For 7 crystals of space group Pc that contain oxygen, we calculated the lattice parameter a and lattice parameter b with MACE-MPA-0+D3(BJ), using MACE. The results are collected in the table that follows.

| crystal | a (Å) | b (Å) |
|---|---|---|
| HfGeO4 | 4.87 | 4.91 |
| HfTiO4 | 4.96 | 4.94 |
| Al3InO6 | 4.96 | 5.11 |
| ZnAg2SiSO3 | 5.73 | 5.15 |
| ZnAg2SiO4 | 5.55 | 5.44 |
| Li2AlGaO4 | 4.98 | 6.36 |
| SiGeO4 | 5.04 | 7.02 |

The lattice parameter b and the lattice parameter a are broadly linked, in that crystals with a larger lattice parameter b mostly show a larger lattice parameter a. One exception is Li2AlGaO4. Its lattice parameter b of 6.36 Å is larger than the 5.15 Å of ZnAg2SiSO3, but its lattice parameter a, at 4.98 Å, is smaller than that of ZnAg2SiSO3, at 5.73 Å.